## Computed values of density, density of states near the Fermi level, mean nearest-neighbour distance and formation energy, crystals of space group Pmmm

Listed below are the density, density of states near the Fermi level, mean nearest-neighbour distance and formation energy of 13 crystals of space group Pmmm, as calculated with PBEsol in VASP.

```
crystal     density (g/cm³)  DOS within 0.2 eV of the Fermi level (states/eV per atom)  mean nearest-neighbour distance (Å)  formation energy (eV/atom)
CoNiRu2                11.2                                                      1.249                                2.547                      0.1573
Ca2Sn5Pb                6.9                                                      0.367                                3.317                     -0.4456
TiAlCoIr               10.3                                                      0.542                                2.581                     -0.7235
TiAl4CoNi2              5.4                                                      0.671                                2.497                     -0.4841
TaNb3N4                10.2                                                      0.419                                2.176                     -1.1824
ScCrH2                  4.1                                                      0.426                                1.813                     -0.1472
Zn4CoCu2Au             10.4                                                      0.446                                2.571                     -0.0969
AlCo2Pt                11.5                                                      1.172                                2.506                     -0.2770
Cr3TlB4                 8.7                                                      0.648                                2.010                     -0.1813
CoNiPtW                16.3                                                      1.317                                2.562                     -0.0637
AlIn3P4                 5.2                                                      0.319                                2.681                      0.0988
VPd2Pt2Ge              12.7                                                      0.763                                2.517                     -0.2171
TiTaSi2                 8.0                                                      0.547                                2.582                     -0.4633
```

The density is highest for CoNiPtW (16.3 g/cm³) and lowest for ScCrH2 (4.1 g/cm³). On the whole, a higher density tends to come with a higher density of states near the Fermi level. TaNb3N4 and TiAl4CoNi2 go against this tendency. With a density of 10.2 g/cm³, TaNb3N4 is above TiAl4CoNi2 (5.4 g/cm³), while the density of states near the Fermi level of TaNb3N4, 0.419 states/eV per atom, is lower than that of TiAl4CoNi2, 0.671 states/eV per atom.